The following table summarises the mean nearest-neighbour distance, formation energy and maximum zone-centre phonon frequency without LO shift obtained so far for 9 crystals that contain nitrogen. Every value comes from a calculation with PBEsol, run in VASP 6.6.1.

| crystal | mean nearest-neighbour distance (Å) | formation energy (eV/atom) | max. phonon at Γ, no LO shift (cm⁻¹) |
|---|---|---|---|
| RuMoN2 (R-3m) | 2.1268 | 0.148 | 501.6 |
| In4AsN3 (P-43m) | 2.2511 | 0.110 | 465.5 |
| NaSnN (P6_3mc) | 2.2954 | -0.181 | 522.2 |
| Li3InN2 (I4_1/amd) | 1.9422 | -0.182 | 914.5 |
| CsN2 (I4/mmm) | 1.7836 | -0.247 | 1978.1 |
| ScAl3Ga2N6 (C2/m) | 2.0365 | -1.068 | 705.7 |
| Al5GaN6 (R3) | 1.8949 | -1.369 | 716.9 |
| TaNb4N5 (P-6m2) | 2.2140 | -1.375 | 622.0 |
| Sr2ZrHfN4 (C2/m) | 2.3351 | -1.520 | 595.4 |

The highest maximum zone-centre phonon frequency without LO shift in the table belongs to CsN2 (1978.1 cm⁻¹), and the lowest to In4AsN3 (465.5 cm⁻¹). Looking across the table, the maximum zone-centre phonon frequency without LO shift and the mean nearest-neighbour distance mostly move in opposite directions, so that a higher maximum zone-centre phonon frequency without LO shift usually comes with a smaller mean nearest-neighbour distance. The comparison between Sr2ZrHfN4 and RuMoN2 runs the other way. Although the maximum zone-centre phonon frequency without LO shift of Sr2ZrHfN4 is higher, at 595.4 cm⁻¹ against 501.6 cm⁻¹, its mean nearest-neighbour distance is larger, at 2.3351 Å against 2.1268 Å.